Using VASP 6.6.1 and TPSS, we calculated the band gaps for 11 crystals that contain fluorine, and the table shows the results. These calculations start from structures that had already been relaxed with another method, PBEsol. Unlike the other properties, the mean atomic mass needs no calculation beyond simple arithmetic, since it comes straight from the formula.

```
crystal                    mean atomic mass (u)  band gap (eV)
ZrNF (P4/nmm)                             41.41            2.2
SnF2 (P2_12_12_1)                         52.24            3.3
Cs2CoAuF6 (Fm-3m)                         63.57            0.8
RbKBrF (Pmmm)                             55.87            5.0
KMnF3 (cubic perovskite)                  30.21            2.7
NaMnF3 (cubic perovskite)                 26.98            1.4
BaBrF (P4/nmm)                            78.74            5.0
K2PdF4 (P4/mmm)                           37.23            1.6
VF2 (rutile)                              29.65            1.0
GeF2 (P2_12_12_1)                         36.88            4.1
Cs2CoAgF6 (Fm-3m)                         54.66            0.0
```

In this set, the band gap does not follow the mean atomic mass in any obvious way. The mean atomic mass barely differs between K2PdF4 (37.23 u) and GeF2 (36.88 u), but the band gap clearly does, at 1.6 eV and 4.1 eV.